The following table presents calculated values of the maximum shift of a host atom and density of states near the Fermi level for 13 point defects in crystals that contain zirconium. The calculations were performed in the unnamed plane-wave code with r2SCAN.

| crystal | crystal structure | defect | max. shift of a host atom (Å) | DOS within 0.4 eV of the Fermi level (states/eV per atom) |
|---|---|---|---|---|
| Zr3Ti4N7 | C2/m | N vacancy (site 4 of 4), cell of 41 atoms | 0.09 | 0.4 |
| Zr2HfN3 | Cm | N vacancy (site 6 of 6), cell of 35 atoms | 0.09 | 0.3 |
| Zr3NbC2N2 | R-3m | Zr-on-Nb antisite, cell of 32 atoms | 0.04 | 0.3 |
| Zr5CuSn3 | P6_3/mcm | Cu interstitial, cell of 37 atoms | 1.06 | 0.7 |
| ZrZn3Ni2 | P6/mmm | Zr vacancy, cell of 35 atoms | 0.08 | 0.6 |
| ZrHf3C4 | Pmmm | C vacancy (site 1 of 3), cell of 31 atoms | 0.09 | 0.2 |
| Zr2PtIr3Si4 | P-4m2 | Zr interstitial, cell of 31 atoms | 0.99 | 0.4 |
| ZrHfTi4N6 | C2/m | Ti vacancy (site 1 of 2), cell of 23 atoms | 0.10 | 0.3 |
| ZrRu | CsCl type | Ru vacancy, cell of 31 atoms | 0.05 | 0.4 |
| Zr2NbMoN4 | Pmm2 | H interstitial, cell of 33 atoms | 0.06 | 0.3 |
| Zr2SnC | P6_3/mmc | C interstitial, cell of 33 atoms | 0.65 | 0.4 |
| ZrTiN2 | P4/mmm | N vacancy (next to 2 Ti and 4 Zr), cell of 31 atoms | 0.09 | 0.4 |
| ZrHfH4 | Imma | O interstitial, cell of 25 atoms | 2.28 | 0.2 |

There is no evident relation in this table between the maximum shift of a host atom of a crystal and its density of states near the Fermi level. A mean maximum shift of a host atom of 0.08 Å is found for the 6 crystals that contain nitrogen, compared with 0.74 Å for the rest of the table. Among these crystals, the maximum shift of a host atom is largest for the O interstitial in ZrHfH4 (2.28 Å) and smallest for the Zr-on-Nb antisite in Zr3NbC2N2 (0.04 Å).